This table gives calculated values of the formation energy, density and volume per atom for 15 crystals of space group P-3m1 that contain carbon. The calculations used r2SCAN and were carried out in GPAW.

```
crystal,formation energy (eV/atom),density (g/cm³),volume per atom (Å³)
Na2PdC2,-0.075,3.272,17.9
MgSb2C2,0.548,5.416,17.9
Ti4Nb2CN,-0.737,5.913,14.2
Al2SnC2,0.362,4.702,13.9
TiAlWC,-0.445,8.355,13.4
Ti4W2CN,-0.656,9.108,13.3
Nb4V2C3,-0.562,7.193,13.1
Ti3Al2W3C4,-0.563,8.986,12.3
ZrTa2C3,-0.879,11.586,11.7
HfTa2C3,-0.896,13.815,11.5
Hf2MoCN2,-1.100,11.968,11.4
Hf2TiCN2,-1.645,10.924,11.3
TaNb2CN2,-0.958,10.330,10.9
Ta2MoC3,-0.446,12.577,10.9
TiTa2C3,-0.872,11.392,10.8
```

For the crystals TiTa2C3 10.8 Å³, ZrTa2C3 11.7 Å³, HfTa2C3 11.5 Å³, related by substitution of one element down a group of the periodic table, the volume per atom follows no monotonic course. The table shows a tendency for the volume per atom to decrease as the density increases, such that crystals with a higher density mostly have a smaller volume per atom.

A counterexample is provided by HfTa2C3 and TiTa2C3. With a density of 13.815 g/cm³, HfTa2C3 exceeds the 11.392 g/cm³ of TiTa2C3 in this respect, yet its volume per atom is larger: 11.5 Å³, as opposed to 10.8 Å³ for TiTa2C3. The higher density of HfTa2C3 compared with TiTa2C3, despite its larger volume per atom, follows from its greater mean atomic mass, 96 u as opposed to 74 u. Density being mean atomic mass over volume per atom, the heavier atoms more than compensate for the additional space. In the comparison of ZrTa2C3 with TaNb2CN2, the expected relation is again not observed: ZrTa2C3 shows the higher density (11.586 g/cm³ versus 10.330 g/cm³), and yet its volume per atom of 11.7 Å³ is larger than the value of 10.9 Å³ for TaNb2CN2. That ZrTa2C3 is denser than TaNb2CN2 while having the larger volume per atom is explained by the masses of the atoms: on average 82 u in ZrTa2C3 and 68 u in TaNb2CN2. Density depends only on mean atomic mass and volume per atom, and here the mass prevails.